Listed below are the mean nearest-neighbour distance and density of 19 crystals of space group R-3m. All values were calculated with SCAN using VASP.

```
crystal	mean nearest-neighbour distance (Å)	density (g/cm³)
GaAl3N4	2.030	5.06
InAgO2	2.099	7.21
ScGaN2	2.166	5.71
NaInF4	2.169	4.74
Ta6NbC7	2.221	13.60
MnCoNi6	2.405	8.88
As	2.519	5.74
ZrMoSi2	2.542	5.87
ScAuTe2	2.625	6.38
RhIr	2.669	18.15
Hf2Al3Ir	2.704	10.73
Sc2GeSe	2.724	4.82
Sc2GeTe	2.794	5.17
Ge2TeSe	2.861	6.06
PbSnS2	2.924	6.38
SnPbSe2	3.025	7.15
ScInTe2	3.060	5.58
InBiTe2	3.197	7.26
TlPb	3.475	11.40
```

No systematic connection between the mean nearest-neighbour distance and the density can be made out from the values listed.